# Bulk modulus, minimum optical phonon frequency and Fermi velocity of crystals of two elements

Here we have 7 crystals of two elements, and the table gives their bulk modulus, minimum optical phonon frequency and Fermi velocity as we calculate them with HISS in the unnamed plane-wave code.

```
crystal     structure  bulk modulus (GPa)  min. optical phonon at Γ (cm⁻¹)  mean Fermi velocity (×10⁵ m/s)
Pt3Re          I4/mmm              346.47                              119                             7.4
NbAu3          P4/mmm              169.58                               70                             7.8
NiSi2        fluorite              175.95                              327                             7.9
Al2Co    antifluorite              134.32                              273                             8.1
Zn2Si    antifluorite               81.56                              141                            10.5
In2Rh    antifluorite              111.69                              146                            11.3
In2Pd    antifluorite               90.58                              129                            14.2
```

Bulk modulus and Fermi velocity tend to pull in opposite directions here: a higher bulk modulus usually comes with a lower Fermi velocity. One exception shows up with NiSi2 and NbAu3: NiSi2 has the higher bulk modulus (175.95 GPa against 169.58 GPa), and still its Fermi velocity is higher, 7.9 ×10⁵ m/s against 7.8 ×10⁵ m/s. If we scan the Fermi velocity column, In2Pd comes out on top and Pt3Re ends up at the bottom.